Density and mean nearest-neighbour distance in crystals of space group R-3m that contain phosphorus

The table lists the density and mean nearest-neighbour distance of 6 crystals of space group R-3m that contain phosphorus, calculated with MACE-MPA-0 in MACE 0.3.16. The mean atomic mass is not a calculated result. It follows from the chemical formula.

```
crystal    density (g/cm³)  mean atomic mass (u)  mean nearest-neighbour distance (Å)
Ca2MgP2O8             3.31                 22.65                               1.6996
Ge3Sn3P8              4.43                 58.70                               2.4741
Al2AsP                3.86                 39.96                               2.5585
Ga2AsP                5.72                 61.34                               2.5836
In2AsP                6.27                 83.88                               2.7905
K4HgP2                2.82                 59.85                               2.8991
```

No crystal in the table exceeds the mean nearest-neighbour distance of K4HgP2, 2.8991 Å, and none falls below that of Ca2MgP2O8, 1.6996 Å. Crystals with higher mean atomic masses mostly have larger mean nearest-neighbour distances as well. Compare Ge3Sn3P8 and Al2AsP. With 58.70 u, the mean atomic mass of Ge3Sn3P8 is higher than the 39.96 u of Al2AsP, yet its mean nearest-neighbour distance, 2.4741 Å, is smaller than 2.5585 Å. The series Al2AsP 2.5585 Å, Ga2AsP 2.5836 Å, In2AsP 2.7905 Å replaces one element by the one below it in its group, and the mean nearest-neighbour distance increases every time.